Data brief: gap between filled and empty levels and defect formation energy of oxygen vacancies

Below are gap between filled and empty levels and defect formation energy of 8 oxygen vacancies. None of the values is measured. They were computed in VASP with PBE.

| crystal | crystal structure | defect | gap between filled and empty levels (eV) | defect formation energy (eV) |
|---|---|---|---|---|
| Y2TaNbO8 | P2 | O vacancy (site 4 of 4), cell of 23 atoms | 0.712 | 6.3 |
| LaAlO3 | I4/mcm | O vacancy (site 2 of 2), cell of 39 atoms | 1.184 | 6.2 |
| MgZnO2 | Cm | O vacancy (site 2 of 8), cell of 31 atoms | 1.320 | 5.3 |
| Hf2VAlO8 | I-4 | O vacancy (next to 1 Al), cell of 23 atoms | 0.156 | 4.0 |
| CaGe2O5 | P-1 | O vacancy (site 5 of 5), cell of 31 atoms | 2.149 | 3.6 |
| In2CdO4 | spinel | O vacancy, cell of 27 atoms | 0.124 | 3.5 |
| GeSnO4 | P2_1/c | O vacancy (next to 1 Ge and 2 Sn), cell of 23 atoms | 0.852 | 3.2 |
| BaO2 | I4/mmm | O vacancy, cell of 23 atoms | 2.422 | -2.2 |

The largest gap between filled and empty levels belongs to the O vacancy in BaO2, at 2.422 eV. The smallest belongs to the O vacancy in In2CdO4, at 0.124 eV. The gap between filled and empty levels and the defect formation energy show no clear relation in this table. Each defect is neutral. Its energy counts atoms as exchanged with the pure elements.